Crystals that contain palladium, calculated net spin moment per atom, density of states near the Fermi level and degree of spin polarisation near the Fermi level

The table lists net spin moment per atom, density of states near the Fermi level and degree of spin polarisation near the Fermi level for 13 crystals that contain palladium, calculated with RPBE in VASP 6.6.1. Geometries come from an earlier relaxation with PBE.

\begin{tabular}{lrrr}
\hline
crystal & net moment per atom (μB) & DOS within 0.2 eV of the Fermi level (states/eV per atom) & degree of spin polarisation (\%) \\
\hline
Mn4PdPt (R-3m) & 2.9 & 0.802 & 60 \\
MnFeCo3Pd3 (P4mm) & 1.6 & 0.939 & 64 \\
Co4PdPt (R-3m) & 1.4 & 1.101 & 66 \\
MnPdAs (P-62m) & 1.3 & 0.411 & 20 \\
MnFeNi4Pd2 (P-4m2) & 1.2 & 0.694 & 48 \\
Co2PdPt (Pmmm) & 1.1 & 1.185 & 71 \\
CoPd (CsCl type) & 1.1 & 1.587 & 88 \\
MnZnPd2 (Pmmm) & 1.1 & 0.303 & 16 \\
CoPd (P3m1) & 1.1 & 1.041 & 71 \\
CoPd (R-3m) & 1.1 & 1.155 & 76 \\
FePdAs (P-62m) & 0.9 & 1.035 & 52 \\
NiPd (WC type) & 0.6 & 2.030 & 84 \\
Ni4PdPt (R-3m) & 0.4 & 1.707 & 38 \\
\hline
\end{tabular}

- A higher degree of spin polarisation near the Fermi level generally goes with a higher density of states near the Fermi level here, though not in every case.
- One exception: the degree of spin polarisation near the Fermi level of CoPd (P3m1) is higher than that of Ni4PdPt, 71 % against 38 %, yet its density of states near the Fermi level, 1.041 states/eV per atom, is lower than 1.707 states/eV per atom.
- The 5 crystals that contain manganese have a mean density of states near the Fermi level of 0.630 states/eV per atom, the rest 1.355 states/eV per atom.